The table lists the transverse speed of sound and longitudinal speed of sound of 18 elemental crystals. All values come from calculations with EAM in LAMMPS.

```
crystal  structure  transverse speed of sound (km/s)  longitudinal speed of sound (km/s)
Pb             fcc                             0.652                               2.203
Au             hcp                             1.218                               3.259
Pt            R-3m                             1.235                               3.866
Pt             hcp                             1.688                               4.054
W            Pm-3n                             1.962                               3.727
Zr             fcc                             2.062                               4.424
Zr             hcp                             2.172                               4.599
Cu             fcc                             2.317                               4.753
Co             fcc                             2.615                               5.406
Ti          P6/mmm                             2.712                               5.843
W              bcc                             2.869                               5.193
Ni          I4/mmm                             3.097                               5.733
Fe             bcc                             3.194                               5.892
Mg        P6_3/mmc                             3.234                               5.915
Mg            C2/m                             3.240                               5.912
Ti             hcp                             3.297                               6.267
Mo             bcc                             3.483                               6.465
Ru             fcc                             4.221                               7.181
```

- The table places Ru at the top in transverse speed of sound with 4.221 km/s and Pb at the bottom with 0.652 km/s.
- Crystals with a higher longitudinal speed of sound tend to have a higher transverse speed of sound as well, though not in every case.
- Pt (R-3m) runs against this trend. Its longitudinal speed of sound is higher than that of W (Pm-3n) (3.866 km/s against 3.727 km/s), yet its transverse speed of sound is lower (1.235 km/s against 1.962 km/s).